## Status of the mean nearest-neighbour distance and density of states near the Fermi level calculations for crystals that contain tantalum

In this round I calculated mean nearest-neighbour distance and density of states near the Fermi level for 9 crystals that contain tantalum using GPAW 26.7.0 with MS2, and I list the values here. Mean atomic masses follow from the formulas alone. They are not output of the calculations.

| crystal | mean nearest-neighbour distance (Å) | mean atomic mass (u) | DOS within 0.2 eV of the Fermi level (states/eV per atom) |
|---|---|---|---|
| Ta4NbVC4 (C2/m) | 2.15 | 92 | 0.34 |
| HfTa4NbC4 (C2/m) | 2.19 | 104 | 0.31 |
| TaWCN (Pmm2) | 2.20 | 98 | 0.07 |
| TaS (WC type) | 2.51 | 107 | 0.60 |
| TaP (rock salt) | 2.52 | 106 | 0.66 |
| TaAs (WC type) | 2.60 | 128 | 0.14 |
| ZrTaGe2 (Pmm2) | 2.77 | 104 | 0.45 |
| TaRh (P4/mmm) | 2.78 | 142 | 0.75 |
| TaIr (P4/mmm) | 2.78 | 187 | 0.72 |

On the whole, a larger mean nearest-neighbour distance is mostly found in the crystals whose mean atomic mass is higher. The trend does not hold for TaS and ZrTaGe2. Although the mean atomic mass of TaS is higher (107 u compared with 104 u), its mean nearest-neighbour distance of 2.51 Å is smaller than the 2.77 Å of ZrTaGe2.